**Elemental crystals and their bulk modulus, Debye temperature and Young's modulus**

Calculations with CHGNet 0.3.0 in the chgnet package provide the bulk modulus, Debye temperature and Young's modulus of 14 elemental crystals, which are given in the table below.

```
crystal  structure  bulk modulus (GPa)  elastic Debye temperature (K)  Young's modulus (GPa)
C          diamond               317.8                        1540.15                  585.8
Ir             fcc               350.5                         257.46                  213.4
Ni             hcp               223.8                         448.44                  213.2
V              bcc               161.2                         385.74                  128.6
Ru             fcc               283.8                         268.31                  125.1
Si         diamond                70.2                         518.67                  105.2
Co             hcp               101.0                         292.35                   90.9
Pt             fcc               236.5                         155.92                   79.0
Fe             bcc               109.3                         265.95                   71.3
Al             hcp                55.7                         276.17                   33.0
Si             R-3                32.9                         272.02                   31.3
Zr          P6/mmm                96.2                         147.01                   28.9
Nb             bcc               131.8                         138.45                   28.4
Zr             hcp                93.8                         142.00                   26.9
```

The Debye temperature ranges from 138.45 K for Nb to 1540.15 K for C. In general, a higher Debye temperature goes together with a higher Young's modulus. Compare Co with Ir. The Debye temperature is higher for Co (292.35 K, against 257.46 K), while the Young's modulus of Co is lower (90.9 GPa, against 213.4 GPa).